**A table of volume per atom and maximum zone-centre phonon frequency without LO shift for crystals that contain nitrogen**

The table we put together listed the volume per atom and maximum zone-centre phonon frequency without LO shift of 18 crystals that contain nitrogen, all calculated with MACE-MPA-0 in MACE 0.3.16.

| crystal | structure | volume per atom (Å³) | max. phonon at Γ, no LO shift (cm⁻¹) |
|---|---|---|---|
| PbPN3 | Amm2 | 15.245 | 953.5 |
| SiGeN2O | Cc | 13.224 | 927.4 |
| Al2GaInN4 | P3m1 | 12.155 | 785.9 |
| Zr2V3C2N3 | I4mm | 10.652 | 674.9 |
| NbVN2 | Pmma | 9.761 | 662.5 |
| Sc2Hf3C4N | R3m | 12.560 | 642.2 |
| NbMnN | I-4m2 | 12.441 | 634.0 |
| AlIn3N4 | P-43m | 14.504 | 621.5 |
| Sc2AlInN4 | P2/m | 11.164 | 611.8 |
| Zr2VMoN4 | P4mm | 11.230 | 579.4 |
| VFe3N | P4/mmm | 10.920 | 556.6 |
| HfGeN2 | P4/nmm | 13.446 | 524.0 |
| ScAlIn2N4 | I-4m2 | 11.594 | 506.1 |
| ZrTiVN3 | P3m1 | 10.123 | 503.4 |
| NbVN | P3m1 | 12.058 | 494.2 |
| Sc3InN4 | Pm-3m | 11.816 | 491.7 |
| HfGeN2 | P4/mmm | 11.889 | 295.8 |
| La3GaN4 | Pm-3m | 17.163 | 268.8 |

We looked for a link between volume per atom and maximum zone-centre phonon frequency without LO shift and, for these crystals, did not find a clear one. For Al2GaInN4 and NbVN the volume per atom was practically the same (12.155 Å³ and 12.058 Å³), while the maximum zone-centre phonon frequency without LO shift was not, with 785.9 cm⁻¹ for Al2GaInN4 and 494.2 cm⁻¹ for NbVN. Looking down the maximum zone-centre phonon frequency without LO shift column, PbPN3 came out on top with 953.5 cm⁻¹, while La3GaN4 was at the other end with 268.8 cm⁻¹.